Calculated band gap, volume per atom and density of crystals of 5 elements

Using PBEsol in VASP, we obtained the band gap, volume per atom and density of 16 crystals of 5 elements. The table shows them.

```
crystal                band gap (eV)  volume per atom (Å³)  density (g/cm³)
AlNi2Cu3AgSn (Pmm2)            0.000                13.142              8.9
Sc3Ta3AlGaN2 (Amm2)            0.000                15.232              8.7
Co4Ni2PtIrSi8 (Cm)             0.000                12.323              8.1
Cd2Pb4TeSe4S (Amm2)            0.000                27.109              7.8
Sn4Pb6Te6SeS3 (C2)             0.000                29.745              7.4
CaTiPbBiO6 (F-43m)             0.000                13.727              7.3
Ba2Fe2H2Se2O (I4/mmm)          0.000                17.971              5.8
NaLaTiSnO6 (P4/mmm)            1.913                12.391              5.7
ZnBe2CdTe2Se2 (Cm)             1.318                23.405              5.4
AlGa2InSb3As (Cm)              0.000                28.561              5.2
AlGaIn3As2P3 (Pm)              0.210                24.273              4.7
Sr3Al6InCd2Sb3 (P31m)          0.000                27.376              4.6
CsRbSnIBr5 (Imm2)              0.764                35.881              4.4
Ca2MgSb2H4O10 (P-1)            2.700                11.446              3.9
K2Li2HfTiN4 (I-42m)            2.063                15.991              3.9
Ca2MgZnI2N2 (Cmm2)             0.633                24.204              3.9
```

A trend links the two properties. When the density is higher, the band gap is usually smaller. An exception is NaLaTiSnO6. Its density of 5.7 g/cm³ is higher than the 4.6 g/cm³ of Sr3Al6InCd2Sb3. Its band gap of 1.913 eV is larger than the 0.000 eV of Sr3Al6InCd2Sb3. ZnBe2CdTe2Se2 and AlGaIn3As2P3 also break the trend. ZnBe2CdTe2Se2 has the higher density (5.4 g/cm³ vs. 4.7 g/cm³), yet its band gap is larger than that of AlGaIn3As2P3 (1.318 eV vs. 0.210 eV). Ba2Fe2H2Se2O and NaLaTiSnO6 nearly match in density: 5.8 g/cm³ against 5.7 g/cm³. In band gap they do not: 0.000 eV against 1.913 eV. The 3 crystals that contain lead have a mean density of 7.5 g/cm³. The others have a mean of 5.6 g/cm³.